# Maximum atomic spin moment and mean nearest-neighbour distance of crystals of space group Cmcm

The following table gives calculated maximum atomic spin moment and mean nearest-neighbour distance for 13 crystals of space group Cmcm. The calculations used PBEsol and were carried out in VASP.

```
crystal  max. spin moment of an atom (μB)  mean nearest-neighbour distance (Å)
Y3MnB7                               0.27                               2.0395
Fe2PbS3                              0.78                               2.3033
CaCoSeO                              1.35                               2.1371
FeSb                                 1.44                               2.5424
AlCoRu                               1.50                               2.4495
NaNiF3                               1.67                               2.0542
Fe3B                                 2.15                               2.0744
FeCo6                                2.31                               2.2740
TiFe2O5                              3.81                               1.9107
NbFeO4                               3.87                               1.8593
GdCN2F                               6.79                               1.6637
Gd3RuO7                              6.80                               2.0791
GdGa                                 6.92                               2.8142
```

Of the crystals listed, GdGa has the largest maximum atomic spin moment (6.92 μB) and Y3MnB7 has the smallest maximum atomic spin moment (0.27 μB). There is no clear connection here between mean nearest-neighbour distance and maximum atomic spin moment. Y3MnB7 and Gd3RuO7 are close in mean nearest-neighbour distance, at 2.0395 Å and 2.0791 Å, while their maximum atomic spin moment differs noticeably: 0.27 μB for Y3MnB7, 6.80 μB for Gd3RuO7. Averaged over the 3 crystals that contain gadolinium, the maximum atomic spin moment is 6.84 μB, compared with 1.92 μB for the remaining crystals.